I ran PBE calculations in VASP for 9 crystals with the cubic Laves structure, and the table gives their lattice parameters a. The mean atomic mass in the table is not a result of the calculations. It follows from the formula of each crystal.

| crystal | a (Å) | mean atomic mass (u) |
|---|---|---|
| MgB2 | 5.98 | 15 |
| FeC2 | 5.80 | 27 |
| B2As | 6.29 | 32 |
| V2H | 6.81 | 34 |
| Sr2Be | 9.88 | 61 |
| ZnAg2 | 7.74 | 94 |
| Pr2B | 8.76 | 98 |
| W2Si | 7.41 | 132 |
| ZnW2 | 7.49 | 144 |

Crystals with a larger lattice parameter a mostly have a higher mean atomic mass as well. The tendency does not hold for Sr2Be and W2Si. With 9.88 Å against 7.41 Å, Sr2Be has the larger lattice parameter a, but its mean atomic mass, 61 u, is lower than that of W2Si, 132 u. The lattice parameter a is largest for Sr2Be (9.88 Å) and smallest for FeC2 (5.80 Å).